**Band gaps of crystals with the zinc-blende structure: calculated values**

Below are 7 crystals with the zinc-blende structure. Their band gaps were computed at the PBEsol level with the unnamed code. The mean atomic masses require no calculation. They are taken from the formulas.

```
crystal,band gap (eV),mean atomic mass (u)
LiH,4.01,3.97
KH,3.55,20.05
NaH,3.42,12.00
MgS,3.30,28.18
TiSe,0.00,63.42
MnSb,0.00,88.35
HgTe,0.00,164.09
```

Look at LiH 4.01 eV, NaH 3.42 eV, KH 3.55 eV. The crystals differ only in one element, which descends its group. The band gap neither rises nor falls all the way. The mean atomic mass and the band gap are roughly opposed here. A higher mean atomic mass generally comes with a smaller band gap. An example against the trend is KH compared with NaH. With 20.05 u against 12.00 u, KH has the higher mean atomic mass. Its band gap, however, is larger: 3.55 eV against 3.42 eV. Of the crystals in the table, 3 contain hydrogen. Their average band gap is 3.66 eV. For the remaining crystals the average is 0.82 eV.